## Calculated minimum direct gap, ionisation energy and electron affinity of films that contain indium

Collected here are the minimum direct gap, ionisation energy and electron affinity of 8 films that contain indium. None of the values is taken from experiment, since each was obtained in an HSEsol calculation with the unnamed plane-wave code. The crystal structures were taken from an earlier relaxation with r2SCAN.

```
crystal,crystal structure,film,minimum direct gap (eV),ionisation energy (eV),electron affinity (eV)
InAgSe2(110),I-42d,10.9 Å,1.8,6.3,4.50
GaIn3Te4(100),I-42m,12.4 Å,0.6,5.4,4.72
In5Sb2AsP2(11-20),R3m,6.5 Å,1.1,5.3,4.36
AlGaIn4As6(010),Cm,18.9 Å,1.1,5.2,4.10
In4CdSb4S(11-20),R3m,6.8 Å,1.1,5.1,4.22
AlInBiAs(11-20),R3m,20.1 Å,0.6,4.8,4.23
Sc4AlInN6(010),C2/m,14.0 Å,1.6,3.9,2.24
Y2GaInN4(11-20),R-3m,5.0 Å,0.8,3.8,3.05
```

No evident connection between the ionisation energy and the minimum direct gap can be read from the table. Averaged over the 3 crystals that contain gallium, the minimum direct gap comes to 0.8 eV, compared with 1.2 eV for the others.